Here we list lattice parameter a, formation energy and density for 6 crystals of space group P3m1 that contain tin. The calculations used RPBE and were run in GPAW. The mean atomic mass is not a calculated result. It follows from the formula.

```
crystal	a (Å)	formation energy (eV/atom)	density (g/cm³)	mean atomic mass (u)
AuPd3SnBi	4.7150	-0.26	11.991	140.65
InAuPd3Sn	4.6588	-0.41	11.465	124.96
MgSnTeSe	4.9753	-0.59	4.050	87.40
Si4GeSn	4.0682	0.10	3.523	50.61
Si3Sn	4.0854	0.15	3.441	50.74
Si5Sn	4.0282	0.11	3.087	43.19
```

Crystals with a higher mean atomic mass mostly have a higher density as well. There are exceptions. Si3Sn is an exception. Its mean atomic mass is higher than that of Si4GeSn (50.74 u against 50.61 u). Yet its density is lower: 3.441 g/cm³ against 3.523 g/cm³.